Tungsten vacancies: defect formation energy, outward shift of the neighbours and maximum shift of a host atom

GPAW 26.7.0 calculations at the PBE+D3(BJ) level gave the defect formation energy, outward shift of the neighbours and maximum shift of a host atom of the 15 tungsten vacancies listed here.

```
crystal,crystal structure,defect,defect formation energy (eV),mean outward shift of neighbours (Å),max. shift of a host atom (Å)
WSeS,P-6m2,"W vacancy (next to 6 Se), cell of 23 atoms",4.78,-0.084,0.086
TaVW2Se8,Pmm2,"W vacancy (site 1 of 2), cell of 23 atoms",4.67,-0.030,0.059
WMoTe2Se2,P3m1,"W vacancy, cell of 23 atoms",3.32,-0.014,0.339
W4Se5S3,P3m1,"W vacancy (site 2 of 4), cell of 35 atoms",5.32,-0.013,0.116
W4TeS7,P3m1,"W vacancy (site 3 of 4), cell of 35 atoms",5.96,0.001,0.318
NbWSe4,P-6m2,"W vacancy, cell of 23 atoms",4.73,0.007,0.069
W2SeS3,P3m1,"W vacancy (next to 6 S), cell of 23 atoms",6.39,0.014,0.089
NbW3Se3S5,Cm,"W vacancy (next to 5 S and 1 Se), cell of 23 atoms",5.67,0.019,0.437
WMoSe2S2,P-6m2,"W vacancy, cell of 23 atoms",6.32,0.022,0.080
WMoS4,P-6m2,"W vacancy, +2% biaxial strain in the (0001) plane, cell of 23 atoms",6.34,0.026,0.090
TaNbW2S8,Imm2,"W vacancy, cell of 23 atoms",6.04,0.028,0.432
TaWS4,P-6m2,"W vacancy, cell of 23 atoms",6.34,0.036,0.083
NbWS4,P-6m2,"W vacancy, cell of 23 atoms",6.33,0.037,0.083
TaW2MoS8,P-6m2,"W vacancy, cell of 35 atoms",6.46,0.043,0.079
WMoO4,P-6m2,"W vacancy, cell of 23 atoms",5.20,0.070,0.121
```

The maximum shift of a host atom ranges from 0.059 Å for the W vacancy in TaVW2Se8 to 0.437 Å for the W vacancy in NbW3Se3S5. Defect formation energy and maximum shift of a host atom show no clear relation in this table. The defects are neutral, and their energies are for atoms exchanged with the pure elements.